**Density of states near the Fermi level and elastic constant C11 calculated for crystals that contain nickel**

We calculated the density of states near the Fermi level and elastic constant C11 of 12 crystals that contain nickel with LDA, using the unnamed plane-wave code, and collect the results in the table below. The calculations leave open whether all of the crystals considered can be made, as some of them exist only on paper.

| crystal | structure | DOS within 0.2 eV of the Fermi level (states/eV per atom) | C11 (GPa) |
|---|---|---|---|
| NiCu2Hg | P4/mmm | 0.289 | 231 |
| CaCoNiSi2 | I-4m2 | 0.712 | 207 |
| LiNiCu2 | P4/mmm | 0.455 | 183 |
| FeNiPt2 | P4/mmm | 0.976 | 381 |
| Mn6NiIrN2 | P4/mmm | 1.152 | 688 |
| TiCoNiSi6 | I4mm | 0.334 | 237 |
| GaNiAs | half-Heusler | 0.318 | 173 |
| Mn4Co3Ni | P4/mmm | 1.050 | 318 |
| TiNi5 | F-43m | 1.043 | 368 |
| CaCoNiSn2 | I-4m2 | 0.777 | 116 |
| CaHfNi2C2 | P-4m2 | 0.468 | 378 |
| Mn2FeNi | P4/mmm | 1.331 | 480 |

Values of the elastic constant C11 span the interval between 116 GPa, found for CaCoNiSn2, and 688 GPa, found for Mn6NiIrN2. For the majority of entries, a crystal whose density of states near the Fermi level is higher than that of another also has a higher elastic constant C11.

This trend is not without exceptions. CaCoNiSn2 has a higher density of states near the Fermi level than NiCu2Hg (0.777 states/eV per atom against 0.289 states/eV per atom), yet its elastic constant C11 is lower (116 GPa against 231 GPa). A mean elastic constant C11 of 495 GPa is found for the 3 crystals that contain manganese, and one of 253 GPa for all others.